**Density and formation energy of crystals that contain tellurium**

For 8 crystals that contain tellurium the calculated density and formation energy are given below. The calculations used PET-MAD-S 1.6 and were run in UPET 0.3.1. The mean atomic mass needs no calculation, since it follows from the formula of each crystal.

\begin{tabular}{lrrrr}
\hline
crystal & structure & density (g/cm³) & mean atomic mass (u) & formation energy (eV/atom) \\
\hline
Cs2SiTe4 & P-1 & 4.265 & 115 & -0.7824 \\
Li3SbTe4 & Cmmm & 5.302 & 82 & -0.6029 \\
Cd4HgTe4Se & P1 & 6.060 & 124 & -0.5314 \\
Cd4PTe2Br & Pmm2 & 5.189 & 102 & -0.5279 \\
CdSnTeSe & P3m1 & 5.314 & 109 & -0.3903 \\
ZnPbTe2 & I4/mcm & 7.621 & 132 & -0.3889 \\
Sn2PbTe3 & P-3m1 & 6.842 & 138 & -0.3632 \\
Ge2TeS & P4/mmm & 5.365 & 76 & -0.0020 \\
\hline
\end{tabular}

Ge2TeS has the highest formation energy here, at −0.0020 eV/atom, and Cs2SiTe4 the lowest, at −0.7824 eV/atom. There is a tendency for formation energy and density to go up together, with some exceptions. CdSnTeSe and Cd4HgTe4Se go against this tendency. CdSnTeSe has the higher formation energy (−0.3903 eV/atom against −0.5314 eV/atom), yet its density is lower (5.314 g/cm³ against 6.060 g/cm³). A pair close in formation energy but not in density is CdSnTeSe and ZnPbTe2: formation energy −0.3903 eV/atom and −0.3889 eV/atom, density 5.314 g/cm³ and 7.621 g/cm³.